Results for crystals that contain zinc: elastic constant C11, density and longitudinal speed of sound

We calculate elastic constant C11, density and longitudinal speed of sound for 14 crystals that contain zinc with SevenNet-0, using SevenNet 0.13.0, and list them below.

```
crystal              C11 (GPa)  density (g/cm³)  longitudinal speed of sound (km/s)
K2ZnH4 (I4/mmm)           49.1            2.405                                 4.4
Li2ZnSnS4 (I-4)           48.0            3.096                                 4.3
Ba2ZnS3 (P-6)             46.0            3.204                                 3.4
Ca2ZnCl2O2 (I4/mmm)      142.0            3.509                                 5.5
Sc2ZnN2F2 (F-43m)        135.3            3.796                                 6.1
ZnAlGaSe4 (I-4)           53.3            4.532                                 3.8
Zn2Al2O5 (P6_3/mmc)      232.1            4.618                                 7.2
Zn3TeS2 (P3m1)            91.2            4.633                                 4.3
ZnSiN2 (R3m)             293.9            4.662                                 7.8
MgZn4O5 (I-4m2)          197.3            4.900                                 6.0
LaZn (CsCl type)          64.8            6.385                                 3.3
ZnHgSe2 (P3m1)            65.3            6.478                                 3.2
MnZn (CsCl type)          85.7            7.327                                 3.7
ZnNiAg (P-62m)           122.5            8.868                                 3.9
```

Of all entries, Ba2ZnS3 shows the lowest elastic constant C11, 46.0 GPa, and ZnSiN2 the highest elastic constant C11, 293.9 GPa. Across the table, elastic constants C11 and longitudinal speeds of sound mostly rise together.

Compare ZnHgSe2 with Li2ZnSnS4: the elastic constant C11 of ZnHgSe2 is higher at 65.3 GPa (against 48.0 GPa), but its longitudinal speed of sound of 3.2 km/s is lower than the 4.3 km/s of Li2ZnSnS4. The mean elastic constant C11 is 190.5 GPa for the 3 crystals that contain oxygen and 95.9 GPa for all others.